### Calculated mean nearest-neighbour distance and maximum zone-centre phonon frequency without LO shift of crystals of space group R3m that contain tellurium

Listed here are 17 crystals of space group R3m that contain tellurium together with their mean nearest-neighbour distance and maximum zone-centre phonon frequency without LO shift. All values were obtained from PET-OMat-S calculations carried out in UPET.

```
crystal	mean nearest-neighbour distance (Å)	max. phonon at Γ, no LO shift (cm⁻¹)
Cd2SnPb2Te5	3.1534	127.5
HgPb4Te4Se	3.1103	123.1
Cd3Sn2Te4Se	3.0543	132.6
HgPbTe2	2.9580	118.9
KScTeS	2.8708	278.2
MnHgTe2	2.7701	173.9
CrAgTe2	2.7442	215.0
ZnCdTe2	2.7275	164.0
CdGeTeS	2.7243	200.1
MgZn3CdTe5	2.7093	268.4
Mg5Te4S	2.7058	353.6
BeCd4Te4Se	2.6878	453.3
ZnHg4Te3S2	2.6718	249.8
Mg2TeSe	2.6549	287.5
TiSn3Te4S4	2.6446	326.4
ZnCdTeSe	2.5842	193.7
Mg2Be2TeSe3	2.4001	524.0
```

Values of the maximum zone-centre phonon frequency without LO shift extend from 524.0 cm⁻¹ in the case of Mg2Be2TeSe3 to 118.9 cm⁻¹ in the case of HgPbTe2. Across the table, the maximum zone-centre phonon frequency without LO shift is usually lower where the mean nearest-neighbour distance is larger.

Against this tendency, the maximum zone-centre phonon frequency without LO shift of KScTeS is higher than that of ZnCdTeSe, 278.2 cm⁻¹ as opposed to 193.7 cm⁻¹, even though KScTeS has the larger mean nearest-neighbour distance of the two (2.8708 Å as opposed to 2.5842 Å). A mean maximum zone-centre phonon frequency without LO shift of 123.2 cm⁻¹ is found for the 3 crystals that contain lead, against 272.9 cm⁻¹ for all others in the table. A similar mean nearest-neighbour distance, 2.7275 Å for ZnCdTe2 and 2.7058 Å for Mg5Te4S, does not imply a similar maximum zone-centre phonon frequency without LO shift here, since the values are 164.0 cm⁻¹ and 353.6 cm⁻¹.